## A table of films that contain gallium with their ionisation energy, band gap and electron affinity

The following table gives the calculated ionisation energy, band gap and electron affinity for each of 13 films that contain gallium. All values were obtained with PBE+D3(BJ) in VASP. The structures on which these results rest had been relaxed with PBE beforehand.

| crystal | crystal structure | film | ionisation energy (eV) | band gap (eV) | electron affinity (eV) |
|---|---|---|---|---|---|
| Al2Ga2InAs5(010) | Cm | 8.2 Å | 5.120 | 1.14 | 3.977 |
| CsGaS2(100) | C2/c | 10.7 Å | 4.983 | 2.51 | 2.472 |
| GaInAs2(11-20) | R3m | 8.4 Å | 4.944 | 0.92 | 4.021 |
| AlGa2Sb2As(010) | Imm2 | 4.3 Å | 4.910 | 1.06 | 3.852 |
| Ga2SbAs(11-20) | R3m | 8.5 Å | 4.723 | 0.76 | 3.966 |
| Cs2GaAgCl6(11-20) | P-3m1 | 14.8 Å | 5.633 | 2.29 | 3.344 |
| Al2GaAs3(100) | Imm2 | 8.1 Å | 5.232 | 1.15 | 4.087 |
| AgGaS2(110) | I-42d | 6.1 Å | 6.000 | 1.90 | 4.103 |
| AlGa2SbAs2(010) | Imm2 | 18.8 Å | 4.702 | 0.56 | 4.138 |
| GaP(10-10) | wurtzite | 6.7 Å | 5.329 | 1.56 | 3.768 |
| Ca4LiGaAs4(010) | Cm | 8.5 Å | 3.815 | 0.46 | 3.351 |
| Ga3SbAs2(010) | Imm2 | 12.5 Å | 4.572 | 0.54 | 4.033 |
| Ga4InAs5(100) | Imm2 | 8.3 Å | 4.948 | 1.04 | 3.912 |

In most cases, the crystals whose ionisation energy is higher are also those whose band gap is larger. One exception is GaP(10-10). Its ionisation energy of 5.329 eV exceeds the 4.983 eV of CsGaS2(100), while its band gap, at 1.56 eV, is smaller than that of CsGaS2(100), at 2.51 eV.

Averaged over the 9 crystals that contain arsenic, the band gap is 0.85 eV. For the remaining crystals the mean is 2.06 eV. The ionisation energy hardly distinguishes CsGaS2(100) (4.983 eV) from Ga4InAs5(100) (4.948 eV). The band gap, however, does: 2.51 eV for CsGaS2(100), 1.04 eV for Ga4InAs5(100).